### Table of maximum shift of a host atom and outward shift of the neighbours for point defects in crystals that contain magnesium

For 11 point defects in crystals that contain magnesium I ran MACE-MPA-0+D3(BJ) calculations in MACE to get the maximum shift of a host atom and outward shift of the neighbours. The values are in the table.

| crystal | crystal structure | defect | max. shift of a host atom (Å) | mean outward shift of neighbours (Å) |
|---|---|---|---|---|
| MgZn2O3 | Cmc2_1 | Mg vacancy, cell of 23 atoms | 0.32 | 0.18 |
| MgSn3O4 | I4mm | Sn-on-Mg antisite, cell of 32 atoms | 0.08 | −0.01 |
| MgCdF4 | P4/mmm | Cd-on-Mg antisite, cell of 24 atoms | 0.12 | 0.12 |
| Mg14Ge5O24 | Pbam | Mg vacancy (site 6 of 6), cell of 85 atoms | 0.21 | 0.13 |
| MgGeN2 | R-3m | Mg vacancy, cell of 27 atoms | 0.10 | 0.10 |
| Mg4SiSnO8 | F-43m | Sn-on-Mg antisite, cell of 28 atoms | 0.38 | 0.16 |
| Mg3Cd3SeS5 | P3m1 | Se-on-S antisite (site 2 of 5), cell of 36 atoms | 0.10 | 0.10 |
| Mg2ZnCdTe4 | P1 | Mg-on-Zn antisite (site 2 of 2), cell of 32 atoms | 0.11 | 0.10 |
| Mg2TiGeO6 | R3 | Ge-on-Ti antisite, cell of 40 atoms | 0.05 | −0.04 |
| Mg3ZnSi4N8 | P1 | N vacancy (site 2 of 8), cell of 31 atoms | 0.09 | −0.07 |
| MgAlInO4 | Imma | Al-on-In antisite, cell of 28 atoms | 0.20 | −0.19 |

The Mg vacancy in MgZn2O3 has the largest outward shift of the neighbours in the table (0.18 Å), and the Al-on-In antisite in MgAlInO4 has the smallest outward shift of the neighbours (−0.19 Å). Crystals with a larger maximum shift of a host atom mostly have a larger outward shift of the neighbours as well, though not in every case. I note the Al-on-In antisite in MgAlInO4 as an exception. Against the Mg vacancy in MgGeN2, it has the larger maximum shift of a host atom (0.20 Å against 0.10 Å), while its outward shift of the neighbours is smaller (−0.19 Å against 0.10 Å).